# Computed volume per atom and density, crystals of the CsCl type

Here we list 8 crystals of the CsCl type together with their volume per atom and density. The values are results of HSE06 calculations that we run in the unnamed plane-wave code. The column for mean atomic mass comes from the formula alone.

| crystal | volume per atom (Å³) | density (g/cm³) | mean atomic mass (u) |
|---|---|---|---|
| PbSe | 26.55 | 8.9 | 143.1 |
| SnO | 14.82 | 7.5 | 67.4 |
| SnTe | 29.04 | 7.0 | 123.2 |
| GaF | 15.93 | 4.6 | 44.4 |
| MgSe | 20.18 | 4.2 | 51.6 |
| SiO | 10.93 | 3.3 | 22.0 |
| MgB | 12.05 | 2.4 | 17.6 |
| KCl | 27.73 | 2.2 | 37.3 |

Most crystals that have a higher mean atomic mass also show a higher density. Compare SnTe with SnO: SnTe has the higher mean atomic mass, 123.2 u against 67.4 u, while its density of 7.0 g/cm³ is lower than the 7.5 g/cm³ of SnO. SnTe is less dense than SnO even though its atoms are heavier. The reason is that they take up more room: 29.04 Å³ per atom against 14.82 Å³.